# Calculated product of resistivity and mean free path and Drude plasma energy of elemental crystals

The table below lists the product of resistivity and mean free path and Drude plasma energy of 13 elemental crystals, calculated with AM05 in Elk 10.4.9. The calculations were performed on structures that had been relaxed with PBEsol beforehand.

| crystal | structure | resistivity × mean free path (×10⁻¹⁶ Ω m²) | Drude plasma energy (eV) |
|---|---|---|---|
| Ir | fcc | 3.700 | 10.704 |
| Nb | bcc | 3.847 | 9.413 |
| Ta | bcc | 4.143 | 9.068 |
| Mo | bcc | 5.900 | 8.806 |
| Cu | fcc | 6.530 | 9.070 |
| In | I4/mmm | 6.921 | 10.757 |
| W | bcc | 7.980 | 7.768 |
| Au | fcc | 8.362 | 8.928 |
| Ca | fcc | 11.932 | 4.116 |
| Na | fcc | 13.968 | 6.023 |
| Na | bcc | 14.008 | 6.018 |
| Ba | bcc | 22.551 | 3.051 |
| Sr | bcc | 31.072 | 2.538 |

An inverse relation between product of resistivity and mean free path and Drude plasma energy is apparent. Crystals whose product of resistivity and mean free path is larger generally have a lower Drude plasma energy, though not in every case. In and Ta go against this tendency. In has the larger product of resistivity and mean free path of the two (6.921 ×10⁻¹⁶ Ω m² against 4.143 ×10⁻¹⁶ Ω m²). Yet its Drude plasma energy is higher: 10.757 eV against 9.068 eV. Of all entries, Sr has the largest product of resistivity and mean free path and Ir the smallest product of resistivity and mean free path, at 31.072 ×10⁻¹⁶ Ω m² and 3.700 ×10⁻¹⁶ Ω m² respectively.